Crystals of space group I4mm and their density and mean nearest-neighbour distance

The density and mean nearest-neighbour distance given below for 9 crystals of space group I4mm were obtained from PBEsol calculations performed with Quantum ESPRESSO. Unlike the other columns, the mean atomic mass is obtained from the formula alone and not from the calculations.

<table>
<tr><th>crystal</th><th>mean atomic mass (u)</th><th>density (g/cm³)</th><th>mean nearest-neighbour distance (Å)</th></tr>
<tr><td>La2Sc2SiSn</td><td>85.8</td><td>5.416</td><td>3.01</td></tr>
<tr><td>Pb3TeSeS</td><td>143.4</td><td>8.116</td><td>2.94</td></tr>
<tr><td>Pb5TeSe2S2</td><td>138.6</td><td>8.088</td><td>2.92</td></tr>
<tr><td>Sn3TeSeS</td><td>99.1</td><td>6.036</td><td>2.84</td></tr>
<tr><td>Ge3TeSeS</td><td>76.1</td><td>5.588</td><td>2.60</td></tr>
<tr><td>TiAl2Co2</td><td>43.9</td><td>5.859</td><td>2.46</td></tr>
<tr><td>Fe2CoNi2</td><td>57.6</td><td>8.913</td><td>2.43</td></tr>
<tr><td>Sc3GaInN5</td><td>38.9</td><td>5.790</td><td>2.16</td></tr>
<tr><td>ZrCr2CN2</td><td>39.2</td><td>6.612</td><td>1.98</td></tr>
</table>

La2Sc2SiSn shows the largest mean nearest-neighbour distance of all entries, 3.01 Å. At the other end of the range lies ZrCr2CN2, with 1.98 Å. The mean atomic mass and the mean nearest-neighbour distance are positively correlated in this set, in that a higher mean atomic mass usually goes together with a larger mean nearest-neighbour distance. The trend does not hold for Pb5TeSe2S2 and La2Sc2SiSn. The mean atomic mass is higher for Pb5TeSe2S2 (138.6 u) than for La2Sc2SiSn (85.8 u), but the mean nearest-neighbour distance of Pb5TeSe2S2, 2.92 Å, is smaller than the 3.01 Å of La2Sc2SiSn. In the series Ge3TeSeS 2.60 Å, Sn3TeSeS 2.84 Å, Pb3TeSeS 2.94 Å, only one element is replaced by the next heavier member of its group, and the mean nearest-neighbour distance grows with every substitution.